This table gives the minimum direct gaps of 12 crystals that contain lanthanum. The values come from WC calculations run in Quantum ESPRESSO. The structures used here come from an earlier relaxation with PBE. The mean atomic mass is not a result of the calculations. It follows from the formula.

```
crystal     structure  minimum direct gap (eV)  mean atomic mass (u)
LaYAl2O6       P4/mmm                      3.2                  37.8
LaYSc2O6        P-6m2                      3.1                  41.4
LaAlO3           P3m1                      2.4                  42.8
LaYNb2O8           C2                      3.8                  45.1
RbLaZr2O6        Amm2                      3.5                  50.3
La2YScO6         P3m1                      3.3                  50.8
LaScAlBiO6         R3                      2.8                  51.6
LaYO3            P3m1                      4.3                  55.2
La3ScO6            Cm                      3.1                  55.8
La2LuYO6         P3m1                      3.5                  63.8
LaLuO3           P3m1                      4.3                  72.4
La2Se2S         P-6m2                      1.5                  93.6
```

LaYO3 and La3ScO6 have nearly the same mean atomic mass, at 55.2 u and 55.8 u. Their values of the minimum direct gap differ clearly, at 4.3 eV and 3.1 eV. Knowing the mean atomic mass of a crystal here gives no clear hint about its minimum direct gap.

Calculations of this kind do not show whether all of these crystals can be made. Some of them exist only on paper.